Crystals of space group C2/m: calculated density and formation energy

For this exercise we took 8 crystals of space group C2/m and calculated their density and formation energy with r2SCAN, using the unnamed plane-wave code. The results are in the table.

| crystal | density (g/cm³) | formation energy (eV/atom) |
|---|---|---|
| W7Mo | 18.084 | 0.000 |
| TiNbCN | 6.630 | -1.252 |
| Ti5SnAs6 | 6.051 | -0.753 |
| MgSb2O6 | 5.443 | -1.743 |
| YAl4N5 | 4.494 | -1.373 |
| Sc5AlN6 | 4.261 | -2.007 |
| Sc4AlN5 | 4.258 | -1.973 |
| YS2 | 3.686 | -2.043 |

Next we compared the density with the formation energy. Crystals with a higher density mostly had a higher formation energy as well, though not in every case. Not all crystals followed this. Compared with Ti5SnAs6, TiNbCN had a higher density, 6.630 g/cm³ against 6.051 g/cm³, and still a lower formation energy, -1.252 eV/atom against -0.753 eV/atom.